# Films that contain oxygen: electron affinity and minimum direct gap

The following table collects the calculated electron affinity and minimum direct gap of 7 films that contain oxygen. The calculations were carried out in the unnamed code at the HSE06 level.

\begin{tabular}{lrrrr}
\hline
crystal & crystal structure & film & electron affinity (eV) & minimum direct gap (eV) \\
\hline
SnO2(101) & rutile & 10.7 Å & 5.978 & 2.31 \\
GaHO2(010) & Pnma & 4.5 Å & 4.997 & 4.76 \\
SrSnO3(001) & Pnma & 8.6 Å & 4.071 & 2.85 \\
Mg2ZnCdO4(11-20) & P3m1 & 5.0 Å & 3.261 & 3.12 \\
Li3AlGa2O6(010) & Cm & 4.6 Å & 3.252 & 4.02 \\
RbReO4(001) & I4\_1/a & 13.0 Å & 2.718 & 5.96 \\
ThZrTiO6(010) & Cm & 5.8 Å & 1.995 & 5.07 \\
\hline
\end{tabular}

A larger electron affinity goes, as a rule, with a smaller minimum direct gap. The tendency does not hold for GaHO2(010) and Mg2ZnCdO4(11-20). With an electron affinity of 4.997 eV, GaHO2(010) exceeds Mg2ZnCdO4(11-20) (3.261 eV), but the minimum direct gap of GaHO2(010), 4.76 eV, is larger than that of Mg2ZnCdO4(11-20), 3.12 eV. The largest electron affinity in the table belongs to SnO2(101), with 5.978 eV, and the smallest to ThZrTiO6(010), with 1.995 eV.